For 10 hydrogen interstitials, the maximum shift of a host atom and defect formation energy were calculated with MACE-MPA-0 in MACE and are given in the table.

```
crystal  crystal structure                                                                       defect  max. shift of a host atom (Å)  defect formation energy (eV)
La5Sn3            P6_3/mcm                                             H interstitial, cell of 33 atoms                          0.023                          -0.9
TaV2           cubic Laves                                             H interstitial, cell of 25 atoms                          0.077                          -0.5
LiMg                  Amm2  H interstitial, −1.5% biaxial strain in the (10-10) plane, cell of 33 atoms                          0.118                          -0.4
Au                     bcc                                             H interstitial, cell of 33 atoms                          0.178                           0.7
Ga2Ag               P4/mmm                                             H interstitial, cell of 25 atoms                          0.334                           0.6
NbO2                I4_1/a                                             H interstitial, cell of 25 atoms                          0.362                           0.6
Si                I4_1/amd                                             H interstitial, cell of 33 atoms                          0.423                           0.7
GaAs              wurtzite                                             H interstitial, cell of 37 atoms                          0.539                           1.1
InAu7O4               C2/m                                             H interstitial, cell of 37 atoms                          0.825                           0.0
MgO               wurtzite                                             H interstitial, cell of 49 atoms                          0.833                           1.2
```

As a tendency, the maximum shift of a host atom increases with the defect formation energy. The tendency does not hold for the H interstitial in Au and the H interstitial in InAu7O4. Although the H interstitial in Au has a higher defect formation energy, 0.7 eV against 0.0 eV, its maximum shift of a host atom of 0.178 Å is smaller than the 0.825 Å of the H interstitial in InAu7O4. Among these crystals, the maximum shift of a host atom is largest for the H interstitial in MgO (0.833 Å) and smallest for the H interstitial in La5Sn3 (0.023 Å). Averaged over the 3 crystals that contain oxygen, the maximum shift of a host atom is 0.673 Å. The remaining crystals average 0.242 Å.

Every defect carries no charge. The reference for exchanged atoms is the pure elements.